# Sheets that contain hafnium and their mean nearest-neighbour distance, layer spacing, band gap and density of states near the Fermi level

We calculated the mean nearest-neighbour distance, layer spacing, band gap and density of states near the Fermi level of 12 sheets that contain hafnium with PBE+D3(BJ). The runs were done in the unnamed plane-wave code. The table shows the results.

<table>
<tr><th>crystal</th><th>form</th><th>mean nearest-neighbour distance (Å)</th><th>layer spacing (Å)</th><th>band gap (eV)</th><th>DOS within 0.2 eV of the Fermi level (states/eV per atom)</th></tr>
<tr><td>SrHfTe6</td><td>2 layers</td><td>3.066</td><td>12.6390</td><td>0.000</td><td>0.372</td></tr>
<tr><td>HfTe2</td><td>2 layers</td><td>2.876</td><td>6.6207</td><td>0.000</td><td>0.272</td></tr>
<tr><td>ZrHfTe2Se2</td><td>2 layers</td><td>2.741</td><td>6.4354</td><td>0.000</td><td>0.185</td></tr>
<tr><td>Hf3SnSe8</td><td>2 layers</td><td>2.681</td><td>6.1443</td><td>0.000</td><td>0.134</td></tr>
<tr><td>Hf2Te2SeS</td><td>4 layers</td><td>2.671</td><td>6.4767</td><td>0.000</td><td>0.161</td></tr>
<tr><td>HfTeS</td><td>2 layers</td><td>2.653</td><td>6.2663</td><td>0.000</td><td>0.221</td></tr>
<tr><td>ZrHfTaSe6</td><td>2 layers</td><td>2.630</td><td>6.0895</td><td>0.000</td><td>0.322</td></tr>
<tr><td>HfPtTe2Se2</td><td>2 layers</td><td>2.625</td><td>6.2725</td><td>0.000</td><td>0.231</td></tr>
<tr><td>HfTaSe4</td><td>4 layers</td><td>2.613</td><td>6.1007</td><td>0.000</td><td>0.375</td></tr>
<tr><td>HfTaSe3S</td><td>2 layers</td><td>2.549</td><td>6.0380</td><td>0.000</td><td>0.344</td></tr>
<tr><td>Zr2HfTaS8</td><td>2 layers</td><td>2.498</td><td>5.7635</td><td>0.000</td><td>0.336</td></tr>
<tr><td>HfVS4</td><td>2 layers</td><td>2.408</td><td>5.6111</td><td>0.000</td><td>0.443</td></tr>
</table>

The mean nearest-neighbour distance and the layer spacing tend to rise together. A larger mean nearest-neighbour distance mostly goes with a larger layer spacing. Hf3SnSe8 is an exception. Its mean nearest-neighbour distance is larger than that of HfPtTe2Se2 (2.681 Å against 2.625 Å). But its layer spacing is smaller: 6.1443 Å against 6.2725 Å. The largest value of the mean nearest-neighbour distance is 3.066 Å, for SrHfTe6. The smallest is 2.408 Å, for HfVS4.